VASP calculations at the PBE level supplied the minimum direct gaps of the 12 crystals of three elements collected here. One column stands apart: the mean atomic mass follows from the composition, not from the calculations.

| crystal | structure | minimum direct gap (eV) | mean atomic mass (u) |
|---|---|---|---|
| GaSb2P3 | P3m1 | 0.58 | 68 |
| ZnCdSe2 | Pmc2_1 | 0.74 | 84 |
| Si2PbN4 | Pm | 0.80 | 46 |
| Ga6AsP5 | P3m1 | 0.93 | 54 |
| CsFeS2 | Immm | 0.94 | 63 |
| AgReS4 | Fd-3m | 1.32 | 70 |
| Sc2In3N5 | R-3m | 1.39 | 50 |
| MgZn3O4 | R-3m | 1.44 | 36 |
| Zn3As2O8 | C2/c | 2.29 | 36 |
| Zr3N2O3 | Cmc2_1 | 2.85 | 44 |
| KNO3 | R3m | 2.97 | 20 |
| AlB2N3 | I-4m2 | 3.58 | 15 |

A higher mean atomic mass generally goes with a smaller minimum direct gap here, although individual crystals may not follow it. One pair that goes against it is AgReS4 and Si2PbN4. Although AgReS4 has the higher mean atomic mass, 70 u compared with 46 u, its minimum direct gap of 1.32 eV is larger than the 0.80 eV of Si2PbN4. Of all the crystals listed, AlB2N3 has the largest minimum direct gap (3.58 eV) and GaSb2P3 the smallest minimum direct gap (0.58 eV). Splitting the table helps: the 5 entries that contain nitrogen average 2.32 eV in minimum direct gap, the remaining ones 1.18 eV.